Computed distance to the site's neighbours, change in volume per atom and maximum gap near the Fermi level for zinc-doped crystals that contain selenium

Here we look at 6 zinc-doped crystals that contain selenium. For each one, r2SCAN+rVV10 calculations in the unnamed plane-wave code gave the distance to the site's neighbours, change in volume per atom and maximum gap near the Fermi level shown in the table.

| crystal | crystal structure | defect | mean distance to neighbours (Å) | change in volume (%) | max. gap near the Fermi level (eV) |
|---|---|---|---|---|---|
| CuBSe2 | I-42d | Zn-doped, cell of 40 atoms | 2.43 | 0.69 | 1.60 |
| SrYCuSe3 | Cmcm | Zn-doped, cell of 36 atoms | 2.45 | 0.48 | 1.39 |
| GeSe | Pnma | Zn-doped, cell of 32 atoms | 2.37 | 0.83 | 1.15 |
| CdSe | wurtzite | Zn-doped, cell of 36 atoms | 2.47 | -1.30 | 1.11 |
| BiSb5Te6Se3 | Cm | Zn-doped, cell of 30 atoms | 2.93 | -1.67 | 0.49 |
| InSe | R3m | Zn-doped, cell of 28 atoms | 2.79 | -3.37 | 0.28 |

Crystals with a larger maximum gap near the Fermi level mostly have a larger change in volume per atom as well. An exception is Zn-doped CuBSe2: its maximum gap near the Fermi level is larger than that of Zn-doped GeSe (1.60 eV against 1.15 eV), yet its change in volume per atom is smaller (0.69 % against 0.83 %). The largest maximum gap near the Fermi level in the table belongs to Zn-doped CuBSe2 (1.60 eV), the smallest to Zn-doped InSe (0.28 eV).